# Band gaps for a set of crystals that contain strontium

For 8 crystals that contain strontium we calculated the band gaps with LAK, using VASP 6.6.1, and collected the results in the table below. All crystal structures were first relaxed with PBEsol, and the calculations were then done on those structures. The mean atomic mass is included for reference. It follows from the formula and involves no calculation of the crystal.

```
crystal	mean atomic mass (u)	band gap (eV)
BaSrHf2O6 (P4/mmm)	68	4.5
Sr2VSnS6 (P-3m1)	54	0.2
BaSrNb2O6 (P4/mmm)	51	0.0
SrZrO3 (Cmcm)	45	4.3
SrFeO2 (P4/mmm)	44	0.0
Sr2TiN2F2 (I4/mmm)	41	0.8
SrTi2SnO6 (P4mm)	40	1.7
Sr2CaTi3O9 (P4/mmm)	34	2.5
```

Within this set, there is no clear link between mean atomic mass and band gap.